For 8 crystals that contain tin, the density and Debye temperature were calculated with PET-MAD-S 1.6, using UPET, and are given in the following table. Mean atomic masses are included for reference. They are fixed by the formula and are not calculated quantities. Not all of these crystals are necessarily accessible in practice. Calculations of this kind do not settle the question, and some of the crystals exist only on paper.

\begin{tabular}{lrrr}
\hline
crystal & density (g/cm³) & elastic Debye temperature (K) & mean atomic mass (u) \\
\hline
CsSnI2Br (P4/mmm) & 4.312 & 131.4 & 117.06 \\
Ge2SnTe2Se (P3m1) & 5.854 & 201.5 & 99.69 \\
ZnSnSbAs (I2\_12\_12\_1) & 5.595 & 240.9 & 95.19 \\
Cd2SnS3 (P2\_1/m) & 5.633 & 271.7 & 73.28 \\
Si4GeSn3 (P2) & 4.393 & 316.2 & 67.64 \\
Zn2GeSnN4 (Pc) & 6.330 & 521.5 & 47.27 \\
SiGeSnN4 (P2\_1/m) & 5.026 & 509.3 & 39.35 \\
MgZn3Si2Sn2N8 (C2) & 5.472 & 589.1 & 39.13 \\
\hline
\end{tabular}

A higher Debye temperature goes, as a rule, with a lower mean atomic mass. An exception is Zn2GeSnN4 compared with SiGeSnN4. Although Zn2GeSnN4 has the higher Debye temperature, 521.5 K against 509.3 K, its mean atomic mass of 47.27 u is higher than the 39.35 u of SiGeSnN4. With respect to the Debye temperature, the extremes are MgZn3Si2Sn2N8 at 589.1 K and CsSnI2Br at 131.4 K.